## Table of calculated elastic constant C13, bulk modulus, Poisson's ratio and transverse speed of sound for crystals of space group R-3m that contain oxygen

All values of elastic constant C13, bulk modulus, Poisson's ratio and transverse speed of sound in the table refer to 8 crystals of space group R-3m that contain oxygen and were computed with UPET 0.3.1 at the PET-OMat-S level.

```
crystal  C13 (GPa)  bulk modulus (GPa)  Poisson's ratio  transverse speed of sound (km/s)
HfVO4        203.3               250.2           0.3065                              3.72
NiO          126.0               177.7           0.2836                              3.70
CuScO2        94.2               136.8           0.3486                              3.21
ZnPdO2        97.5               133.4           0.3318                              2.67
EuMnO2        73.7               110.0           0.3298                              2.44
YbMnO2        57.2               109.6           0.3154                              2.30
CuRhO2       138.0               156.7           0.4038                              2.16
AuPO2        113.9               112.1           0.3809                              1.90
```

Of all entries, HfVO4 shows the highest elastic constant C13, 203.3 GPa, and YbMnO2 the lowest, 57.2 GPa. The elastic constant C13 and the bulk modulus tend to increase together, so that crystals whose elastic constant C13 is higher mostly show a higher bulk modulus. This trend does not hold for every pair, however. Of AuPO2 and CuScO2, AuPO2 has the higher elastic constant C13 (113.9 GPa against 94.2 GPa), yet its bulk modulus (112.1 GPa) is lower than that of CuScO2 (136.8 GPa).